10 crystals that contain sulfur are listed below with their mean nearest-neighbour distance and minimum direct gap. All values were calculated with PBE+U in SIESTA.

| crystal | structure | mean nearest-neighbour distance (Å) | minimum direct gap (eV) |
|---|---|---|---|
| TiGe2S2O4 | P1 | 1.90 | 2.34 |
| Li2H2SO | Pm | 1.44 | 3.46 |
| Ge2SnS2O4 | P1 | 1.92 | 1.43 |
| Ta3VS10 | Amm2 | 2.25 | 0.53 |
| ZrHf2TiS8 | I-4 | 2.45 | 0.94 |
| Na2H2SO | Pm | 1.56 | 2.99 |
| Mg2CrSO8 | Amm2 | 1.66 | 2.75 |
| NbVS5 | Pmn2_1 | 2.21 | 0.68 |
| WSO6 | P4mm | 1.63 | 1.36 |
| ZrGe2S2O4 | P1 | 1.91 | 2.10 |

Of all entries, ZrHf2TiS8 shows the largest mean nearest-neighbour distance (2.45 Å) and Li2H2SO the smallest mean nearest-neighbour distance (1.44 Å). Where the minimum direct gap is larger, the mean nearest-neighbour distance is usually smaller. One case against the trend: for TiGe2S2O4 the minimum direct gap is 2.34 eV and the mean nearest-neighbour distance is 1.90 Å, for WSO6 the minimum direct gap is 1.36 eV and the mean nearest-neighbour distance is 1.63 Å. The larger minimum direct gap here comes with the larger mean nearest-neighbour distance.